### Crystals that contain barium: minimum direct gaps

Below you'll find the minimum direct gaps of 7 crystals that contain barium. Everything was calculated in VASP at the rev-vdW-DF2+U level. Before any of this, the crystal structures were relaxed using PBEsol. The mean atomic mass is fixed by the formula alone and isn't an output of the calculations.

| crystal | minimum direct gap (eV) | mean atomic mass (u) |
|---|---|---|
| BaSrHf2O6 (P4/mmm) | 3.94 | 67.79 |
| BaSrZr2O6 (Pmm2) | 3.57 | 50.34 |
| BaZr2PbO6 (I4mm) | 3.43 | 62.30 |
| BaTi2PbO6 (I4mm) | 2.62 | 53.63 |
| BaSrTi2O6 (Pmm2) | 2.53 | 41.67 |
| BaTiO3 (P6_3/mmc) | 1.92 | 46.64 |
| BaSn2PbO6 (I4mm) | 1.09 | 67.79 |

The largest minimum direct gap in the table belongs to BaSrHf2O6, at 3.94 eV, and the smallest to BaSn2PbO6, at 1.09 eV. Sorting by mean atomic mass doesn't put minimum direct gap in any recognisable order here. The 3 crystals that contain strontium have a mean minimum direct gap of 3.35 eV, the rest 2.27 eV.